## Effective electron mass, Poisson's ratio and minimum direct gap computed for a set of crystals that contain gold

Computed values of the effective electron mass, Poisson's ratio and minimum direct gap are given for 10 crystals that contain gold. We used PBEsol within VASP 6.6.1.

```
crystal,electron mass (mₑ),Poisson's ratio,minimum direct gap (eV)
AuF (I4_1/amd),1.533,0.3586,0.390
CsAuBr3 (I4/mmm),0.119,0.3194,0.398
Al2Au2SeS3 (C2),0.266,0.3346,1.863
Ba2AuClO2 (R-3m),0.662,0.3651,2.253
AgAuS (Cmcm),0.111,0.3494,0.388
Au2Se (Pn-3m),0.317,0.4859,1.750
Al2AgAuO4 (P-6m2),0.538,0.3329,1.798
GaAuS2 (R-3m),0.244,0.3676,1.332
KAu3Se2 (P-3m1),0.277,0.3105,1.376
ScAuGe (half-Heusler),0.621,0.3194,0.855
```

Au2Se has the highest Poisson's ratio in the table, at 0.4859. KAu3Se2 has the lowest, at 0.3105. In this set, the Poisson's ratio does not follow the minimum direct gap in any clear way.